### Point defects in crystals that contain osmium: distance to the site's neighbours and change in volume per atom

The table lists the distance to the site's neighbours and change in volume per atom of 8 point defects in crystals that contain osmium, calculated with SevenNet-l3i5 in SevenNet.

```
crystal    crystal structure                      defect  mean distance to neighbours (Å)  change in volume (%)
Al13Os4                 C2/m  Sn-doped, cell of 34 atoms                            2.847                   1.7
YOs2                P6_3/mmc                      25% Hf                            3.142                  −1.9
CsOs2O6                Fd-3m   N-doped, cell of 36 atoms                            1.787                  −0.1
ThOs2Si2              I4/mmm  Co-doped, cell of 25 atoms                            2.349                  −1.1
FeOsSb3As                 Pm                     8.33% P                            2.644                  −1.5
TiOsP                  P-62m                    16.7% Nb                            2.920                   1.0
OsB2                    Pmmn   P-doped, cell of 24 atoms                            2.036                   2.7
OsMo3                  Pm-3n  Au-doped, cell of 32 atoms                            2.847                   0.6
```

Sorting by distance to the site's neighbours gives no clear order in change in volume per atom. The largest change in volume per atom belongs to P-doped OsB2 (2.7 %), the smallest to YOs2 with 25% Hf (−1.9 %).